## Computed mean nearest-neighbour distance and longitudinal speed of sound for crystals of three elements

Calculated values of mean nearest-neighbour distance and longitudinal speed of sound are given below for 10 crystals of three elements. All calculations were performed with PBEsol in Quantum ESPRESSO 7.5.

```
crystal      structure  mean nearest-neighbour distance (Å)  longitudinal speed of sound (km/s)
ScAl2N3           P3m1                               1.9251                                 8.8
AlBAs2             R3m                               2.1759                                 6.3
Hf3NbC4          Pm-3m                               2.2823                                 6.8
Na4HF3           Pm-3m                               2.3264                                 5.7
AlCuPt2         P4/mmm                               2.6338                                 4.9
TiTaCu2           Pmmm                               2.6676                                 4.8
Cd3Te2S           P3m1                               2.6691                                 3.4
LiAgTe    half-Heusler                               2.8160                                 3.4
Ba3PbTe4         Pm-3m                               3.4214                                 3.1
CsRb3I4          Pm-3m                               3.6971                                 2.2
```

In general, the mean nearest-neighbour distance is smaller where the longitudinal speed of sound is higher. One exception is given by Hf3NbC4 and AlBAs2, with values of longitudinal speed of sound of 6.8 km/s and 6.3 km/s and values of mean nearest-neighbour distance of 2.2823 Å and 2.1759 Å. Here the crystal with the higher longitudinal speed of sound, Hf3NbC4, has the larger mean nearest-neighbour distance. At the top of the range in mean nearest-neighbour distance stands CsRb3I4 with 3.6971 Å. At the bottom stands ScAl2N3 with 1.9251 Å.